Calculated electron affinity, minimum direct gap and ionisation energy are given for 6 films that contain indium. The calculations used r2SCAN+SOC and were run in the unnamed code. Structures were taken from a prior relaxation with PBE.

<table>
<tr><th>crystal</th><th>crystal structure</th><th>film</th><th>electron affinity (eV)</th><th>minimum direct gap (eV)</th><th>ionisation energy (eV)</th></tr>
<tr><td>AlInP2(11-20)</td><td>R3m</td><td>8.1 Å</td><td>3.991</td><td>2.061</td><td>5.786</td></tr>
<tr><td>In2Te2S(010)</td><td>Cm</td><td>4.3 Å</td><td>3.677</td><td>2.046</td><td>5.606</td></tr>
<tr><td>InAs(110)</td><td>zinc blende</td><td>4.4 Å</td><td>3.550</td><td>1.839</td><td>5.345</td></tr>
<tr><td>AlInSbN(11-20)</td><td>P3m1</td><td>3.9 Å</td><td>3.557</td><td>1.741</td><td>5.297</td></tr>
<tr><td>GaInSbP(11-20)</td><td>R3m</td><td>6.4 Å</td><td>4.674</td><td>0.498</td><td>5.056</td></tr>
<tr><td>ScInN2(110)</td><td>P4/mmm</td><td>11.5 Å</td><td>3.661</td><td>0.821</td><td>3.930</td></tr>
</table>

- The minimum direct gap ranges from 0.498 eV for GaInSbP(11-20) to 2.061 eV for AlInP2(11-20).
- The ionisation energy and the minimum direct gap broadly rise together: a higher ionisation energy usually comes with a larger minimum direct gap.
- The tendency does not hold for GaInSbP(11-20) compared with ScInN2(110). With a higher ionisation energy (5.056 eV, against 3.930 eV for ScInN2(110)), GaInSbP(11-20) has a smaller minimum direct gap, 0.498 eV against 0.821 eV.